The following table contains calculated values of the volume per atom and density for 10 crystals that contain germanium. The calculations were carried out in GPAW 26.7.0 with PBEsol.

```
crystal,volume per atom (Å³),density (g/cm³)
ZrSiGe2 (Pmm2),19.504,5.631
Ge3Sn (R3m),25.765,5.423
Si3GeO8 (P3),16.323,2.415
Co2SiGe (P4/mmm),11.295,8.034
Ge2SnPb (P-4m2),29.910,6.540
W4Si5Ge3 (Cm),13.979,10.826
Au4SiGeSb4 (Amm2),22.991,9.935
In2Cd3GeO8 (Cm),13.480,6.753
Ge3Sn3C2 (R3m),20.968,5.920
GePb6C5 (Pmm2),20.074,9.485
```

The density and the volume per atom do not appear to be related in any clear way here. The relation used is: density = 1.6605 × mean atomic mass / volume per atom, where the mass is in u, the volume in Å³ and the density in g/cm³. The lowest density is obtained for Si3GeO8, with 2.415 g/cm³, and the highest for W4Si5Ge3, with 10.826 g/cm³.